### Calculated density of states near the Fermi level and Fermi velocity of crystals of three elements

The table lists the density of states near the Fermi level and Fermi velocity of 9 crystals of three elements, calculated with RPBE in Elk 10.4.9. The crystal structures were relaxed beforehand with PBEsol. The column for mean atomic mass is taken from the formula of each crystal rather than calculated.

| crystal | DOS within 0.2 eV of the Fermi level (states/eV per atom) | mean atomic mass (u) | mean Fermi velocity (×10⁵ m/s) |
|---|---|---|---|
| AlCu2Ag (Heusler) | 0.26 | 65.5 | 12.5 |
| ZrTaC2 (P4/mmm) | 0.28 | 74.0 | 7.6 |
| BaAlGa (P-6m2) | 0.67 | 78.0 | 2.9 |
| BaAlGe (P-6m2) | 0.53 | 79.0 | 4.5 |
| AlCu2Au (Heusler) | 0.26 | 87.8 | 12.4 |
| Cu2PdSn (F-43m) | 0.31 | 88.1 | 10.6 |
| Cu2AuSn (F-43m) | 0.23 | 110.7 | 11.1 |
| TaNbMo2 (Heusler) | 0.59 | 116.4 | 8.0 |
| In2CuAu (P-3m1) | 0.43 | 122.5 | 10.0 |

There is a general tendency for the density of states near the Fermi level to be lower in crystals where the Fermi velocity is higher. The tendency does not hold for In2CuAu and ZrTaC2. With a Fermi velocity of 10.0 ×10⁵ m/s against 7.6 ×10⁵ m/s, In2CuAu still has a density of states near the Fermi level of 0.43 states/eV per atom, which is higher than the 0.28 states/eV per atom of ZrTaC2.